**Effective hole mass and minimum direct gap computed for crystals that contain aluminium**

For 10 crystals that contain aluminium we calculated the effective hole mass and minimum direct gap with PBE, using Quantum ESPRESSO, and the results are collected in the table below.

```
crystal,hole mass (mₑ),minimum direct gap (eV)
LaAlO3 (I4/mcm),1.4,3.678
Al3BAs2P2 (Pmm2),0.3,0.704
Al3In2As3P2 (R3m),0.2,0.729
MgAl2O4 (spinel),2.7,5.121
YAl3Ga2N6 (P3m1),1.0,2.234
LaLuAl2O6 (P-3m1),1.8,3.727
Al4PN3 (Pm),0.4,0.519
Al5As2P3 (Imm2),0.3,1.504
Al5As3P2 (R3m),0.3,2.005
Ba3AlPO7 (P6_3mc),1.4,3.384
```

The effective hole mass is largest for MgAl2O4 (2.7 mₑ) and smallest for Al3In2As3P2 (0.2 mₑ). There is a general tendency for the effective hole mass to be larger where the minimum direct gap is larger.

Al3In2As3P2 and Al4PN3 run against this tendency. Although the minimum direct gap of Al3In2As3P2 is larger, 0.729 eV as against 0.519 eV, its effective hole mass (0.2 mₑ) is smaller than that of Al4PN3 (0.4 mₑ). The mean effective hole mass is 1.8 mₑ among the 4 crystals that contain oxygen and 0.4 mₑ among those that do not.